## Table of minimum direct gaps: crystals with the rock-salt structure

I computed the minimum direct gaps for 11 crystals with the rock-salt structure with LDA, using PySCF, and collect the results in the following table. I took the crystal structures from earlier relaxations with PBEsol. I did not calculate the mean atomic mass. It is fixed by the chemical formula alone.

```
crystal  minimum direct gap (eV)  mean atomic mass (u)
ZnO                         2.26                 40.69
CaSe                        2.89                 59.52
SrS                         3.06                 59.84
RbCl                        4.56                 60.46
KI                          3.70                 83.00
CsCl                        4.64                 84.18
GeTe                        0.17                100.11
RbI                         3.58                106.18
CsBr                        4.21                106.41
SrTe                        2.47                107.61
CsI                         3.69                129.91
```

No clear tendency links the mean atomic mass to the minimum direct gap among these crystals. The mean minimum direct gap is 4.18 eV among the 3 crystals that contain caesium and 2.84 eV among the others.